This table holds the Drude plasma energy and lattice parameter a of 15 crystals with the antifluorite structure. All values were computed in the unnamed code at the PBEsol level.

```
crystal  Drude plasma energy (eV)   a (Å)
Co2P                         5.80  5.0952
Ir2B                        10.53  5.2826
Ir2N                         7.07  5.3055
Rh2P                         6.78  5.4828
Ir2P                         7.82  5.5330
Ti2Co                        4.53  5.7220
Al2Cu                        8.05  5.7270
Al2Pt                        7.97  5.8968
Zn2Au                        8.71  5.9897
Al2Au                        7.61  6.0040
In2Rh                        7.13  6.2873
In2Pt                        7.80  6.3739
Mg2Zn                        7.39  6.3916
In2Au                        7.39  6.5338
Mg2Cd                        7.17  6.6670
```

Knowing the Drude plasma energy of a crystal in this set says little about its lattice parameter a.